Here you find 7 crystals with the cubic perovskite structure, each with its minimum direct gap, effective electron mass and lattice parameter a. These numbers come from vdW-DF-cx calculations run in SIESTA 5.4.2.

| crystal | minimum direct gap (eV) | electron mass (mₑ) | a (Å) |
|---|---|---|---|
| CsPbI3 | 1.28 | 0.154 | 6.29 |
| CsPbBr3 | 1.61 | 0.202 | 5.92 |
| KPbCl3 | 1.88 | 0.246 | 5.57 |
| BaTiO3 | 1.91 | 0.561 | 3.99 |
| CsPbCl3 | 2.03 | 0.262 | 5.67 |
| CsPbF3 | 2.86 | 0.426 | 4.85 |
| BaZrO3 | 3.33 | 0.480 | 4.20 |

- Crystals with a larger lattice parameter a mostly have a smaller effective electron mass.
- This does not hold for CsPbCl3 and KPbCl3. The lattice parameter a of CsPbCl3 is larger (5.67 Å against 5.57 Å), but its effective electron mass of 0.262 mₑ is larger than the 0.246 mₑ of KPbCl3.
- Splitting the table helps here: the 4 crystals that contain caesium have an average effective electron mass of 0.261 mₑ, the other crystals one of 0.429 mₑ.
- Of all crystals here, CsPbI3 comes out with the smallest effective electron mass, 0.154 mₑ. At the other end is BaTiO3, with 0.561 mₑ.
- The series CsPbF3 0.426 mₑ, CsPbCl3 0.262 mₑ, CsPbBr3 0.202 mₑ, CsPbI3 0.154 mₑ shows a steady drop in the effective electron mass as the element moves down the group.